### Density of states near the Fermi level and Fermi velocity of crystals of two elements: calculated values

Calculations with r2SCAN+rVV10 in VASP gave the density of states near the Fermi level and Fermi velocity shown below for 9 crystals of two elements. The crystal structures were relaxed beforehand with a different method, PBE. Unlike the other columns, the mean atomic mass is fixed by the formula alone.

```
crystal  structure  mean atomic mass (u)  DOS within 0.2 eV of the Fermi level (states/eV per atom)  mean Fermi velocity (×10⁵ m/s)
MgPb          C2/m                   116                                                        0.4                             9.7
TaC        WC type                    96                                                        0.8                             3.8
VPt2          Immm                   147                                                        0.7                             4.8
Ti2Si         R-3m                    41                                                        0.5                             2.3
V2Cl          C222                    46                                                        0.9                             2.5
TiGe2       I4/mmm                    64                                                        0.9                             4.6
YAl3         Fm-3m                    42                                                        0.6                             7.8
CrTe     rock salt                    90                                                        0.4                             7.8
AlGa3       I4/mmm                    59                                                        0.4                            14.8
```

The Fermi velocity and the density of states near the Fermi level tend to move in opposite directions. Where the Fermi velocity is higher, the density of states near the Fermi level is mostly lower. TiGe2 departs from the tendency relative to Ti2Si: a higher Fermi velocity (4.6 ×10⁵ m/s against 2.3 ×10⁵ m/s) with a higher density of states near the Fermi level (0.9 states/eV per atom against 0.5 states/eV per atom). The Fermi velocity ranges from 2.3 ×10⁵ m/s for Ti2Si to 14.8 ×10⁵ m/s for AlGa3.